Calculated Young's modulus and elastic constant C44 of crystals of three elements

Here you'll find 11 crystals of three elements. For each, the Young's modulus and elastic constant C44 were calculated with PET-OMAD-S in UPET.

| crystal | structure | Young's modulus (GPa) | C44 (GPa) |
|---|---|---|---|
| K2HCl | R-3m | 24.05 | 12 |
| In6BiSb5 | P-4m2 | 55.31 | 28 |
| SrBrF | P4/nmm | 57.79 | 26 |
| Li2InAg | Heusler | 47.79 | 42 |
| NbPbO3 | cubic perovskite | 154.77 | 33 |
| Ta2PtRu | I4/mmm | 230.30 | 106 |
| Sn2CS | P6_3/mmc | 128.30 | 48 |
| Mg2TeS | P3m1 | 30.75 | 9 |
| NbCu3Se4 | P-43m | 55.29 | 18 |
| ScIn2N3 | P3m1 | 125.88 | 38 |
| ReWO6 | P4/mmm | 325.53 | 67 |

Crystals with a higher elastic constant C44 tend to have a higher Young's modulus as well. Li2InAg and SrBrF go against the trend. With 42 GPa against 26 GPa, Li2InAg has the higher elastic constant C44, yet its Young's modulus of 47.79 GPa is lower than the 57.79 GPa of SrBrF. The Young's modulus ranges from 24.05 GPa for K2HCl up to 325.53 GPa for ReWO6.